## Point defects in crystals that contain oxygen: calculated maximum gap near the Fermi level and maximum atomic spin moment

In this example we computed the maximum gap near the Fermi level and maximum atomic spin moment of 6 point defects in crystals that contain oxygen. Every calculation used TASK and was run in GPAW. The structures used here came from an earlier relaxation with PBEsol.

<table>
<tr><th>crystal</th><th>crystal structure</th><th>defect</th><th>max. gap near the Fermi level (eV)</th><th>max. spin moment of an atom (μB)</th></tr>
<tr><td>PbTiO3</td><td>P4mm</td><td>25% Bi</td><td>2.047</td><td>0.180</td></tr>
<tr><td>Al2O3</td><td>C2/m</td><td>16.7% N</td><td>3.701</td><td>0.322</td></tr>
<tr><td>ScAl2GaO6</td><td>R3</td><td>Sn-doped, cell of 40 atoms</td><td>3.650</td><td>0.355</td></tr>
<tr><td>LaAlO3</td><td>Imma</td><td>25% Ce</td><td>4.066</td><td>0.951</td></tr>
<tr><td>Li3CrO4</td><td>Pmn2_1</td><td>6.25% F</td><td>2.392</td><td>1.939</td></tr>
<tr><td>ZrO2</td><td>P4_2/nmc</td><td>Ni-doped, cell of 24 atoms</td><td>3.293</td><td>2.159</td></tr>
</table>

The maximum gap near the Fermi level was largest for LaAlO3 with 25% Ce at 4.066 eV and smallest for PbTiO3 with 25% Bi at 2.047 eV. We looked for a trend between the maximum atomic spin moment and the maximum gap near the Fermi level and did not find one in this table. We split the table into two groups. The 3 crystals that contain aluminium had a mean maximum gap near the Fermi level of 3.806 eV, and the rest had a mean of 2.577 eV.